Results for crystals of space group I-4m2 that contain oxygen: band gap and effective electron mass

Here are 10 crystals of space group I-4m2 that contain oxygen with their band gap and effective electron mass, calculated with r2SCAN using VASP 6.6.1. Unlike the other columns, the mean atomic mass is simply worked out from the formula.

```
crystal     mean atomic mass (u)  band gap (eV)  electron mass (mₑ)
Ti2SiGeO8                     27          3.092                3.59
LiLaV2O7                      33          0.589                0.49
Y2AsPO8                       34          5.123                0.64
TaAlSiGeO8                    36          4.271                1.10
ZrGeO4                        38          3.623                0.59
SiGeSn2O8                     39          2.467                0.25
LiLaNb2O7                     40          2.051                0.54
HfSiO4                        45          4.508                1.48
La3Ti2N3O4                    52          1.414                0.49
LiLaTa2O7                     56          2.780                0.54
```

Crystals with a larger band gap mostly have a larger effective electron mass as well, though not in every case. Y2AsPO8 and Ti2SiGeO8 go the other way. The band gap is 5.123 eV for Y2AsPO8 and 3.092 eV for Ti2SiGeO8, so larger for Y2AsPO8, but the effective electron mass of Y2AsPO8 is smaller, 0.64 mₑ against 3.59 mₑ.